Crystals of space group Imm2: mean nearest-neighbour distance, formation energy and density

The table below lists mean nearest-neighbour distance, formation energy and density for 15 crystals of space group Imm2, calculated with rev-vdW-DF2 in Quantum ESPRESSO 7.5. The calculations do not establish that every one of these crystals can be produced. Some of them exist only on paper.

```
crystal      mean nearest-neighbour distance (Å)  formation energy (eV/atom)  density (g/cm³)
B4PN3                                       1.51                      -0.732             2.23
AlB3PN3                                     1.55                      -0.830             2.40
AlB3AsN3                                    1.57                      -0.699             3.08
AlB3SbN3                                    1.59                      -0.444             3.61
B4P3N                                       1.64                      -0.173             2.16
Ge3C2                                       2.08                       0.680             5.69
WMo3S8                                      2.41                      -1.022             5.62
TaMo3S8                                     2.42                      -1.071             5.51
NbW3S8                                      2.42                      -1.022             6.84
WMo3Te2S6                                   2.46                      -0.789             6.33
Ta2WMoSe8                                   2.57                      -0.704             8.25
WMoTe3S                                     2.63                      -0.292             8.08
AlPd3Pb2Cl2                                 2.64                      -0.377             7.62
AlPd3Pb2Br2                                 2.70                      -0.353             7.85
AlPd3Pb2I2                                  2.78                      -0.321             8.01
```

The highest density in the table is that of Ta2WMoSe8, at 8.25 g/cm³, and the lowest is that of B4P3N, at 2.16 g/cm³. The data show that a larger mean nearest-neighbour distance is usually found alongside a higher density. Against the tendency, Ta2WMoSe8 shows a higher density than AlPd3Pb2Br2 (8.25 g/cm³ against 7.85 g/cm³) together with a smaller mean nearest-neighbour distance (2.57 Å against 2.70 Å).